Survey of crystals that contain gallium: estimated Vickers hardness and longitudinal speed of sound

Calculations with PBEsol in the unnamed plane-wave code give the estimated Vickers hardness and longitudinal speed of sound of the 6 crystals that contain gallium listed below. The mean atomic mass in the table follows from the formula alone and needs no calculation.

```
crystal     structure  estimated Vickers hardness (GPa)  longitudinal speed of sound (km/s)  mean atomic mass (u)
GaBSb2           P3m1                              5.89                               4.525                    81
Ga4SbAs3        P-43m                              5.80                               4.608                    78
GaAlAs2           R3m                              6.22                               5.287                    62
AlGaIn2P4          Pm                              5.84                               5.554                    56
AlGa3In2N6         P1                             13.22                               6.860                    46
AlGa5N6          P31m                             16.43                               7.699                    38
```

Sorted by longitudinal speed of sound, the crystals stand in exactly the reverse order of that by mean atomic mass, without exception. The longitudinal speed of sound ranges from 4.525 km/s for GaBSb2 to 7.699 km/s for AlGa5N6.